I calculated the maximum atomic spin moment, change in volume per atom and maximum gap near the Fermi level of 10 point defects in crystals that contain oxygen with PBE in the unnamed plane-wave code, and the results are in the table below.

| crystal | crystal structure | defect | max. spin moment of an atom (μB) | change in volume (%) | max. gap near the Fermi level (eV) |
|---|---|---|---|---|---|
| ZrO2 | P2_1/c | Nb-doped, cell of 24 atoms | 0.393 | −0.85 | 3.0 |
| SrWO4 | I4_1/amd | 12.5% V | 0.205 | −0.57 | 3.8 |
| GaInCu2O4 | P-3m1 | Pt-doped, cell of 32 atoms | 0.196 | 0.28 | 0.4 |
| LiSiNO | Pca2_1 | Mn-doped, cell of 32 atoms | 3.354 | 1.16 | 1.4 |
| SiO2 | P3_121 | 4.17% Al | 0.133 | 1.22 | 5.5 |
| LiCoO2 | R-3m | Sn-doped, +2% biaxial strain in the (0001) plane, cell of 52 atoms | 0.120 | 1.60 | 0.8 |
| TiSi2O6 | C2 | P-doped, cell of 36 atoms | 0.334 | 2.95 | 1.4 |
| HfO2 | P2_1/c | Bi-doped, cell of 24 atoms | 0.118 | 3.14 | 3.2 |
| Mg2ZnO3 | P-3m1 | P-doped, cell of 54 atoms | 0.316 | 3.92 | 1.1 |
| La2O3 | P-3m1 | 5.56% P | 0.420 | 4.82 | 2.4 |

Comparing the maximum atomic spin moment with the maximum gap near the Fermi level, there is no clear relation between them for this set of crystals.